Work function and density of states near the Fermi level of films that contain palladium

Below, 9 films that contain palladium are listed together with their work function and density of states near the Fermi level. All values were obtained from calculations with PBE in VASP. Prior to these calculations, the structures were relaxed with PBEsol.

\begin{tabular}{lrrrr}
\hline
crystal & crystal structure & film & work function (eV) & DOS within 0.2 eV of the Fermi level (states/eV per atom) \\
\hline
Pd2SiGe(010) & Pmc2\_1 & 12.3 Å & 4.3 & 0.422 \\
NiPdSi2(100) & Pmn2\_1 & 6.8 Å & 4.6 & 0.431 \\
InAuPdSn(11-20) & P3m1 & 8.4 Å & 4.3 & 0.514 \\
PdSe2(110) & Pa-3 & 9.0 Å & 4.9 & 0.557 \\
Pd4Se(001) & P-42\_1c & 8.5 Å & 4.7 & 0.716 \\
Ti2ZnPd(110) & – & 9 Å, Pd at the surface & 4.2 & 0.904 \\
TiZn2Pd(110) & P4/mmm & 4.2 Å & 4.4 & 0.945 \\
Zr2ZnPd(110) & – & 10 Å, Pd at the surface & 4.2 & 1.235 \\
PdPt(101) & P4/mmm & 6.7 Å & 5.5 & 2.117 \\
\hline
\end{tabular}

Averaged over the 3 crystals that contain zinc, the work function is 4.3 eV, compared with 4.7 eV for the rest of the table. In the present data, the work function and the density of states near the Fermi level are not related in any evident way.